# Table of maximum shift of a host atom and outward shift of the neighbours: point defects in crystals that contain aluminium

Using UPET 0.3.1 and PET-MAD-S 1.6, the maximum shift of a host atom and outward shift of the neighbours were calculated for 12 point defects in crystals that contain aluminium. The results are tabulated below.

```
crystal,crystal structure,defect,max. shift of a host atom (Å),mean outward shift of neighbours (Å)
AlInCu2O4,P-3m1,"In-on-Al antisite, cell of 32 atoms",0.2,0.158
TaNbAl6,C2/m,"Ta-on-Al antisite (next to 8 Al, 2 Nb and 2 Ta), cell of 24 atoms",0.1,0.012
Al2Ga3Sb4As,Imm2,"Ga-on-Al antisite (next to 2 As and 2 Sb), cell of 50 atoms",0.0,0.001
BaAl9Fe2,P6/mmm,"Fe vacancy, cell of 23 atoms",0.1,-0.002
TiAlRu2,Heusler,"Ti vacancy, cell of 31 atoms",0.1,-0.054
AlGa3AsN3,P3m1,"Al-on-Ga antisite (site 1 of 6), cell of 48 atoms",0.1,-0.059
Al3CuPt,P3m1,"Pt vacancy, cell of 29 atoms",0.2,-0.063
Sc2AlN3,C2/m,"Al-on-Sc antisite (site 1 of 2), cell of 36 atoms",0.1,-0.087
Al2Cu3Ru3,R-3m,"Cu vacancy (next to 2 Cu and 6 Ru), cell of 31 atoms",0.2,-0.099
Al6As5P,Cm,"As vacancy (site 1 of 5), cell of 23 atoms",0.6,-0.110
Al3In2As4P,Imm2,"As vacancy (site 1 of 4), cell of 29 atoms",0.6,-0.119
AlGaSbP,R3m,"Ga vacancy, −2.25% biaxial strain in the (0001) plane, cell of 27 atoms",0.4,-0.137
```

The outward shift of the neighbours is largest for the In-on-Al antisite in AlInCu2O4 and smallest for the Ga vacancy in AlGaSbP, with values of 0.158 Å and −0.137 Å respectively. The outward shifts of the neighbours and maximum shifts of a host atom broadly run against each other: where the outward shift of the neighbours is larger, the maximum shift of a host atom is mostly smaller. The In-on-Al antisite in AlInCu2O4 and the Ti vacancy in TiAlRu2 run counter to this tendency. The In-on-Al antisite in AlInCu2O4 has the larger outward shift of the neighbours of the two, 0.158 Å against −0.054 Å, but a larger maximum shift of a host atom, 0.2 Å against 0.1 Å.